Using VASP with r2SCAN, we calculated the maximum shift of a host atom and maximum gap near the Fermi level of 12 hydrogen interstitials. The table summarizes the values.

\begin{tabular}{lrrrr}
\hline
crystal & crystal structure & defect & max. shift of a host atom (Å) & max. gap near the Fermi level (eV) \\
\hline
HfO2 & Pca2\_1 & H interstitial, cell of 25 atoms & 0.136 & 4.82 \\
Si3N4 & I-43d & H interstitial, cell of 29 atoms & 0.088 & 4.65 \\
GeO2 & P4\_2/mnm & H interstitial, cell of 25 atoms & 0.229 & 2.50 \\
MgIn2O4 & spinel & H interstitial, cell of 29 atoms & 0.379 & 2.32 \\
MgS & wurtzite & H interstitial, cell of 37 atoms & 0.039 & 2.22 \\
Ga2CdO4 & spinel & H interstitial, cell of 29 atoms & 0.427 & 2.15 \\
Al2InSbAs2 & Imm2 & H interstitial, cell of 31 atoms & 0.462 & 0.97 \\
MgZnSe2 & R-3m & H interstitial, cell of 29 atoms & 0.378 & 0.94 \\
Cu3AgO2 & R-3m & H interstitial, cell of 25 atoms & 0.420 & 0.71 \\
CaGaGeH & P3m1 & H interstitial, cell of 37 atoms & 0.138 & 0.51 \\
Al2GaIn3N6 & P3m1 & H interstitial, cell of 37 atoms & 0.499 & 0.38 \\
Ge4SnTe3Se2 & Cm & H interstitial, cell of 31 atoms & 0.578 & 0.35 \\
\hline
\end{tabular}

The maximum shift of a host atom ranges from 0.039 Å for the H interstitial in MgS to 0.578 Å for the H interstitial in Ge4SnTe3Se2. The maximum gap near the Fermi level and the maximum shift of a host atom mostly move in opposite directions. A crystal with a larger maximum gap near the Fermi level usually has a smaller maximum shift of a host atom.

Comparing the H interstitial in Ga2CdO4 with the H interstitial in CaGaGeH shows an exception. The maximum gap near the Fermi level of the H interstitial in Ga2CdO4 is larger (2.15 eV against 0.51 eV), while its maximum shift of a host atom is larger (0.427 Å against 0.138 Å). Of the crystals in the table, 3 contain indium. Their mean maximum shift of a host atom is 0.447 Å, while the remaining crystals average 0.270 Å.